Films that contain sulfur: ionisation energy, electron affinity and band gap from calculation

For 7 films that contain sulfur, the ionisation energy, electron affinity and band gap were computed with optB86b-vdW in VASP, and the results appear in the table. The calculations started from structures that had already been relaxed with PBE.

```
crystal         crystal structure    film  ionisation energy (eV)  electron affinity (eV)  band gap (eV)
La2SO2(11-20)               P-3m1  10.2 Å                    4.33                     2.1           2.26
Pb5TeS4(11-20)               R-3m   4.3 Å                    4.96                     3.4           1.58
SnPb2S3(010)               P2_1/m   8.4 Å                    4.80                     3.5           1.34
Sn2PbS3(10-10)              P-3m1  14.5 Å                    4.97                     4.2           0.75
SnS(010)                     Pnma   6.0 Å                    5.31                     4.4           0.88
Cd2SeS(11-20)                R-3m   4.0 Å                    5.50                     4.5           0.97
Nb2S5(100)                     C2  19.5 Å                    6.38                     5.8           0.63
```

At one end of the range was Nb2S5(100), with an electron affinity of 5.8 eV. At the other was La2SO2(11-20), with 2.1 eV. Crystals with a higher ionisation energy mostly had a larger electron affinity as well. One exception was Pb5TeS4(11-20) compared with SnPb2S3(010). Its ionisation energy was higher, at 4.96 eV versus 4.80 eV, but its electron affinity, at 3.4 eV, was smaller than the 3.5 eV of SnPb2S3(010).